For 10 crystals that contain vanadium, we calculated the formation energy and net spin moment per atom with PBE, using GPAW 26.7.0. The results are collected in the following table.

| crystal | structure | formation energy (eV/atom) | net moment per atom (μB) |
|---|---|---|---|
| V3CrO6 | R3 | -2.1134 | 0.14 |
| VCo4Mo3Si4 | P-43m | -0.2957 | 0.16 |
| TiVO4 | P2_1/m | -2.6439 | 0.17 |
| TiVO4 | Pmn2_1 | -2.6275 | 0.17 |
| NbVCrN3 | P-62m | -0.8582 | 0.18 |
| NbVO4 | Pmmm | -2.4329 | 0.28 |
| V6AlIn | Pm-3 | 0.0008 | 0.29 |
| TaVO4 | Cmc2_1 | -2.3922 | 0.33 |
| V3CrO8 | C2/m | -2.2024 | 0.42 |
| MgV4Mn3O12 | Im-3 | -2.0044 | 0.95 |

For these crystals, the formation energy and the net spin moment per atom appear to be unrelated. The net spin moment per atom is largest for MgV4Mn3O12 (0.95 μB) and smallest for V3CrO6 (0.14 μB).

Bear in mind that some of these crystals exist only on paper, and calculations like these don't show which ones can be made.